## Results for crystals of space group I-4 that contain nitrogen: volume per atom, band gap and lattice parameter c

This table collects calculated volume per atom, band gap and lattice parameter c for 12 crystals of space group I-4 that contain nitrogen. The calculations used PBEsol and were carried out in GPAW.

| crystal | volume per atom (Å³) | band gap (eV) | c (Å) |
|---|---|---|---|
| TlGe2SbN4 | 14.62 | 0.000 | 8.281 |
| TlGe2AsN4 | 13.84 | 0.000 | 8.296 |
| Ca2TiGeN4 | 13.76 | 2.776 | 7.573 |
| Na2SbPN4 | 12.97 | 2.373 | 7.457 |
| Zr5SiN8 | 12.90 | 1.558 | 6.637 |
| Hf5SiN8 | 12.69 | 1.753 | 6.566 |
| Si2GeSnN4 | 12.57 | 0.000 | 7.506 |
| MgSi2GeN4 | 11.42 | 0.000 | 7.813 |
| ZnSi2GeN4 | 11.22 | 0.000 | 8.154 |
| AlNO4 | 10.92 | 5.819 | 6.372 |
| HfSi5N8 | 10.56 | 3.348 | 6.599 |
| HfC5N8 | 8.93 | 1.059 | 5.484 |

There is an inverse tendency: where the lattice parameter c is larger, the band gap is usually smaller. Compare Ca2TiGeN4 and HfC5N8: the lattice parameter c is 7.573 Å for Ca2TiGeN4 and 5.484 Å for HfC5N8, so Ca2TiGeN4 has the larger lattice parameter c. Its band gap is nevertheless larger, at 2.776 eV against 1.059 eV.